Lattice parameter a and density across crystals of space group P-4m2 that contain phosphorus

Below you'll find lattice parameter a and density for 7 crystals of space group P-4m2 that contain phosphorus. These are calculated values (WC, run in GPAW). Mean atomic mass is just worked out from the formula, so it isn't a computed result like the other columns.

```
crystal     a (Å)  mean atomic mass (u)  density (g/cm³)
In2AsP      4.230                 83.88              5.2
Ga2AsP      3.949                 61.34              4.7
Al3GaAs2P2  3.947                 45.31              3.5
AlGa3P4     3.879                 45.01              3.6
Al2AsP      3.944                 39.96              3.1
GaAlP2      3.877                 39.66              3.2
AlB3P4      3.326                 22.91              2.8
```

At the top end for lattice parameter a is In2AsP with 4.230 Å. At the bottom is AlB3P4 with 3.326 Å. Going up in mean atomic mass, the lattice parameter a mostly goes up as well: a higher mean atomic mass tends to come with a larger lattice parameter a. A case that breaks the pattern is AlGa3P4. Its mean atomic mass is higher than that of Al2AsP (45.01 u vs. 39.96 u), and still its lattice parameter a is smaller, 3.879 Å against 3.944 Å for Al2AsP. Down one group of the periodic table, Al2AsP 3.944 Å, Ga2AsP 3.949 Å, In2AsP 4.230 Å, the lattice parameter a climbs at each step. Split the table by whether the crystals contain arsenic: the 4 that do average 4.018 Å in lattice parameter a, the others 3.694 Å.